For 6 films with (001) faces that contain zirconium, the surface energy and mean nearest-neighbour distance were calculated with PET-MAD-S 1.6 using UPET. The results are collected in the following table.

```
crystal       crystal structure    film  surface energy (J/m²)  mean nearest-neighbour distance (Å)
ZrTi2N3(001)               Immm   9.3 Å                  3.133                               2.0909
ZrTi4N5(001)               Immm  22.9 Å                  3.001                               2.0941
Zr2Ag(001)               I4/mmm  11.9 Å                  2.534                               2.9847
ZrN(001)              rock salt   4.6 Å                  1.630                               2.2532
Zr(001)                     fcc   6.8 Å                  1.617                               3.0423
ZrTiO4(001)                C2/m   6.5 Å                  1.274                               1.8848
```

Comparing the columns for mean nearest-neighbour distance and surface energy reveals no consistent trend. The highest surface energy in the table belongs to ZrTi2N3(001) (3.133 J/m²), whereas the lowest surface energy is found for ZrTiO4(001) (1.274 J/m²). The 3 crystals that contain nitrogen have a mean surface energy of 2.588 J/m², compared with 1.808 J/m² for the remaining ones.